Listed below are the density and volume per atom of 13 crystals of space group Pmn2_1. All values were obtained from PET-OMat-S calculations in UPET 0.3.1.

<table>
<tr><th>crystal</th><th>density (g/cm³)</th><th>volume per atom (Å³)</th></tr>
<tr><td>MgCdSe2</td><td>4.3</td><td>28.4</td></tr>
<tr><td>TiPtSiGe</td><td>8.8</td><td>16.2</td></tr>
<tr><td>NiIrGe2</td><td>10.9</td><td>15.0</td></tr>
<tr><td>TiNbO4</td><td>4.9</td><td>11.5</td></tr>
<tr><td>GaInAs2</td><td>5.2</td><td>26.6</td></tr>
<tr><td>NiIrGe</td><td>13.2</td><td>13.5</td></tr>
<tr><td>NiPtGe</td><td>12.5</td><td>14.4</td></tr>
<tr><td>TiCrO4</td><td>4.0</td><td>11.3</td></tr>
<tr><td>CoCuGe2</td><td>7.9</td><td>14.1</td></tr>
<tr><td>ThYP4</td><td>6.0</td><td>20.4</td></tr>
<tr><td>Fe3O2F4</td><td>4.3</td><td>11.8</td></tr>
<tr><td>InCoCuSb</td><td>8.2</td><td>18.1</td></tr>
<tr><td>InPt2As</td><td>13.0</td><td>18.5</td></tr>
</table>

The largest volume per atom in the table is found for MgCdSe2, with 28.4 Å³. The smallest volume per atom is that of TiCrO4, with 11.3 Å³. The density and the volume per atom show no systematic relation here.

The mean atomic mass (in u) divided by the volume per atom (in Å³) gives the density, and the factor 1.6605 converts the result to g/cm³. A mean volume per atom of 11.5 Å³ is found for the 3 crystals that contain oxygen, and one of 18.5 Å³ for the rest.